Shear modulus, mean nearest-neighbour distance and longitudinal speed of sound for a set of crystals that contain zinc

We calculated the shear modulus, mean nearest-neighbour distance and longitudinal speed of sound for 12 crystals that contain zinc and collected the results in the table below. The method was SevenNet-l3i5+D3(BJ), and the program was SevenNet 0.13.0.

```
crystal           structure  shear modulus (GPa)  mean nearest-neighbour distance (Å)  longitudinal speed of sound (km/s)
ZnHgSeS                 R3m                   14                                 2.45                                3.39
ZnSiO3                   Cm                   48                                 1.75                                6.29
Zn3HgTe4               P3m1                   15                                 2.67                                3.23
Zn3CdHg2S6               Cm                   18                                 2.40                                3.99
ZnCdGe2O6                R3                   87                                 1.94                                6.65
Mg3ZnF8                Immm                   46                                 2.00                                6.65
TiZn2PbO6                R3                   57                                 1.98                                5.84
Mg3Ti2ZnSi2O12           P1                   53                                 1.78                                6.82
ZnHgTeSe                R3m                   14                                 2.56                                3.12
MgZnAlGa3O8             R3m                   77                                 1.96                                7.32
HfZn2PbO6                R3                   56                                 2.03                                5.21
ZnO             zinc blende                   37                                 1.99                                5.87
```

Of all the crystals, MgZnAlGa3O8 had the highest longitudinal speed of sound (7.32 km/s), while ZnHgTeSe had the lowest (3.12 km/s). As a rule, a higher longitudinal speed of sound went along with a smaller mean nearest-neighbour distance in this table. The rule was a tendency, and it had exceptions. The trend did not hold for every pair. MgZnAlGa3O8 had the higher longitudinal speed of sound (7.32 km/s against 6.29 km/s), yet its mean nearest-neighbour distance (1.96 Å) was larger than that of ZnSiO3 (1.75 Å). The tendency did not hold for Mg3ZnF8 and TiZn2PbO6 either. Although Mg3ZnF8 had a higher longitudinal speed of sound (6.65 km/s, compared with 5.84 km/s for TiZn2PbO6), its mean nearest-neighbour distance (2.00 Å) was larger than that of TiZn2PbO6 (1.98 Å). Among the crystals, 4 contain mercury. Their mean longitudinal speed of sound was 3.43 km/s, while the others had a mean longitudinal speed of sound of 6.33 km/s.